Calculated with PBE in VASP, the density and lattice parameter a of 12 crystals of the CsCl type are collected in the table below.

| crystal | density (g/cm³) | a (Å) |
|---|---|---|
| TaTl | 15.77 | 3.437 |
| RuBi | 13.05 | 3.404 |
| TaV | 12.06 | 3.172 |
| LiW | 11.90 | 2.986 |
| InPd | 10.16 | 3.301 |
| GaMo | 9.03 | 3.124 |
| RbRe | 8.63 | 3.739 |
| BiS | 8.61 | 3.595 |
| TiSe | 6.39 | 3.206 |
| NaLu | 5.37 | 3.941 |
| SrCd | 4.90 | 4.077 |
| GaH | 4.65 | 2.933 |

Of all entries, TaTl has the highest density, at 15.77 g/cm³, and GaH the lowest, at 4.65 g/cm³. No clear relation between density and lattice parameter a can be seen in this table.

Volumes from PBE are usually slightly larger than measured ones, which makes the densities slightly too low.